Below are 15 crystals that contain sulfur. For each, the elastic constant C33, elastic constant C11, elastic constant C12 and Debye temperature were calculated with PET-MAD-S 1.6, using UPET.

| crystal | structure | C33 (GPa) | C11 (GPa) | C12 (GPa) | elastic Debye temperature (K) |
|---|---|---|---|---|---|
| CdHg2Te2S | P3m1 | 70.9 | 62.43 | 33.07 | 139.80 |
| Sc2CS | R3m | 158.5 | 118.29 | 60.59 | 325.88 |
| CuAg3Ge4P4S4 | R3m | 157.8 | 99.38 | 42.79 | 305.83 |
| GeSnTeS | P4/mmm | 143.4 | 87.53 | 55.85 | 258.03 |
| ZnAlInS4 | R3m | 100.5 | 115.19 | 67.69 | 310.20 |
| Cd2PbSe2S | P-3m1 | 96.9 | 93.91 | 46.71 | 220.50 |
| RbYS2 | R-3m | 63.6 | 91.55 | 23.49 | 303.38 |
| Cd5HgTe3S3 | P3m1 | 75.9 | 64.56 | 36.28 | 157.07 |
| Ge4SeS7 | R3m | 121.7 | 107.71 | 34.80 | 337.98 |
| AlInS3 | R32 | 146.0 | 153.44 | 73.40 | 390.09 |
| AlCuSeS | R3m | 88.2 | 131.93 | 58.90 | 320.43 |
| CuInS2 | P-4m2 | 86.1 | 117.51 | 37.69 | 269.68 |
| Ge2PbS3 | P-3m1 | 95.3 | 104.86 | 29.77 | 299.74 |
| MgZn5Se3S3 | P3m1 | 119.5 | 105.96 | 48.27 | 305.68 |
| Hg5TeS4 | I-4m2 | 57.3 | 75.93 | 31.27 | 146.34 |

The Debye temperature reaches its maximum for AlInS3 and its minimum for CdHg2Te2S. The two values are 390.09 K and 139.80 K. On the whole, the Debye temperature is higher where the elastic constant C11 is higher. This is a tendency, not a law. Compare CuInS2 and CuAg3Ge4P4S4. The elastic constant C11 of CuInS2 is higher, at 117.51 GPa against 99.38 GPa. Yet its Debye temperature is lower: 269.68 K against 305.83 K.